Longitudinal speed of sound and formation energy for a set of crystals of space group Pmm2 that contain oxygen

This table holds calculated longitudinal speed of sound and formation energy for 8 crystals of space group Pmm2 that contain oxygen. The method is SevenNet-0, the program SevenNet.

```
crystal	longitudinal speed of sound (km/s)	formation energy (eV/atom)
KLaHf2O6	5.692	-3.3336
KLaZr2O6	6.317	-3.1754
KLaTi2O6	6.402	-3.0943
BaHf2SnO6	5.249	-2.9909
Ba4ZrTi2SnO12	5.967	-2.9559
SrTi2PbO6	4.282	-2.7722
CaTi2PbO6	4.652	-2.7687
TiSnPb2O6	3.730	-1.8833
```

As a rule, where the formation energy is higher, the longitudinal speed of sound is lower. KLaTi2O6 and KLaHf2O6 run against this: KLaTi2O6 has the higher formation energy (-3.0943 eV/atom against -3.3336 eV/atom), yet its longitudinal speed of sound is higher (6.402 km/s against 5.692 km/s). In the series KLaTi2O6 6.402 km/s, KLaZr2O6 6.317 km/s, KLaHf2O6 5.692 km/s, one element moves down its group and the longitudinal speed of sound falls at each step. The 3 crystals that contain lead have a mean longitudinal speed of sound of 4.221 km/s, the others one of 5.925 km/s.